This table collects 10 crystals of space group Pm. Their densities of states near the Fermi level were calculated with GPAW 26.7.0 at the LDA level. Mean atomic masses are taken from the formulas and are not part of the calculated output. These calculations cover properties, not whether a crystal can be made, and some of the crystals listed are purely hypothetical.

| crystal | DOS within 0.2 eV of the Fermi level (states/eV per atom) | mean atomic mass (u) |
|---|---|---|
| Ga3Au2Ir2Si3 | 0.241 | 107 |
| Nb2W3C2N3 | 0.180 | 80 |
| Zr2NiPtSi4 | 0.354 | 69 |
| Ni4SiGe3 | 0.280 | 60 |
| V2W3C2N3 | 0.198 | 72 |
| Al2In2As3N | 0.085 | 65 |
| Ni4AgAuSn4 | 0.357 | 101 |
| Al2Ni4BiSb | 0.401 | 77 |
| Ti2NiPtSi4 | 0.322 | 58 |
| Hf2NiPtSi4 | 0.337 | 90 |

Of all entries, Al2In2As3N has the lowest density of states near the Fermi level and Al2Ni4BiSb the highest, at 0.085 states/eV per atom and 0.401 states/eV per atom respectively. We see no clear connection between density of states near the Fermi level and mean atomic mass across these crystals.